Crystals of 5 elements: minimum direct gap and mean nearest-neighbour distance

Calculations with RPBE in SIESTA 5.4.2 were carried out for 8 crystals of 5 elements, and the resulting minimum direct gap and mean nearest-neighbour distance are tabulated below. The mean atomic mass column follows directly from the formula, not from the calculations.

| crystal | structure | mean atomic mass (u) | minimum direct gap (eV) | mean nearest-neighbour distance (Å) |
|---|---|---|---|---|
| LiYZrHfO6 | I-4 | 46.2 | 3.935 | 2.168 |
| LiLaZrHfO6 | I-4 | 51.2 | 3.653 | 2.183 |
| BaSrZrHfO6 | P2/m | 59.1 | 3.466 | 2.257 |
| LiScZrHfO6 | I-4 | 41.8 | 3.020 | 2.154 |
| LiZrHfBiO6 | I-4 | 58.2 | 2.094 | 2.180 |
| Mg2ZnCd3Se5S | P3m1 | 73.2 | 1.055 | 2.628 |
| ZnBe2Cd3Se5S | P3m1 | 70.6 | 0.814 | 2.452 |
| ZnCd3Sn2Se5S | P3m1 | 88.9 | 0.779 | 2.723 |

A tendency is seen for the minimum direct gap to be smaller in crystals whose mean atomic mass is higher. LiLaZrHfO6 does not follow this tendency. Compared with LiScZrHfO6, it has the higher mean atomic mass (51.2 u against 41.8 u), but the larger minimum direct gap (3.653 eV against 3.020 eV).